### Computed electron affinity, ionisation energy and band gap for films with (11-20) faces

The table lists the calculated electron affinity, ionisation energy and band gap of 11 films with (11-20) faces. All values were obtained with HSE06 in VASP. All calculations were performed on structures previously relaxed with PBE.

```
crystal            crystal structure                     film  electron affinity (eV)  ionisation energy (eV)  band gap (eV)
GeTe(11-20)                      R3m                    6.3 Å                   4.218                    5.22          1.003
Al3AsP2(11-20)                  P3m1                    5.9 Å                   4.932                    5.97          1.034
CaMg2Bi2(11-20)                    –  10 Å, Bi at the surface                   3.305                    4.38          1.078
HgCdTe2(11-20)                   R3m                    9.4 Å                   4.052                    5.60          1.546
MnCdS2(11-20)                    R3m                    6.1 Å                   3.603                    5.70          2.100
AlGa2SbAs2(11-20)               P3m1                    4.2 Å                   3.466                    5.64          2.176
Mg2ZnCdO4(11-20)                 R3m                    4.7 Å                   3.748                    6.18          2.430
Al2AsP(11-20)                   P3m1                    7.9 Å                   3.608                    6.12          2.514
ZnTe(11-20)                 wurtzite                    8.7 Å                   3.053                    5.91          2.858
Ge(11-20)                   P6_3/mmc          4.1 Å, H-capped                   2.424                    5.84          3.413
Zn2SeS(11-20)                   P3m1                    3.9 Å                   2.879                    6.85          3.967
```

The largest band gap in the table is found for Zn2SeS(11-20), at 3.967 eV, and the smallest for GeTe(11-20), at 1.003 eV. The electron affinities and band gaps in the table are broadly anticorrelated: crystals with a larger electron affinity mostly show a smaller band gap. Counter to this tendency, the band gap of Mg2ZnCdO4(11-20) (2.430 eV) is larger than that of CaMg2Bi2(11-20) (1.078 eV), even though the electron affinity of Mg2ZnCdO4(11-20) is larger (3.748 eV vs 3.305 eV). Another deviation is observed for Al2AsP(11-20) and AlGa2SbAs2(11-20). The larger electron affinity is obtained for Al2AsP(11-20) (3.608 eV, against 3.466 eV for AlGa2SbAs2(11-20)), but the band gap of Al2AsP(11-20), 2.514 eV, is larger than the value of 2.176 eV obtained for AlGa2SbAs2(11-20). A mean band gap of 3.085 eV is obtained for the 3 crystals that contain zinc, compared with 1.858 eV for the rest.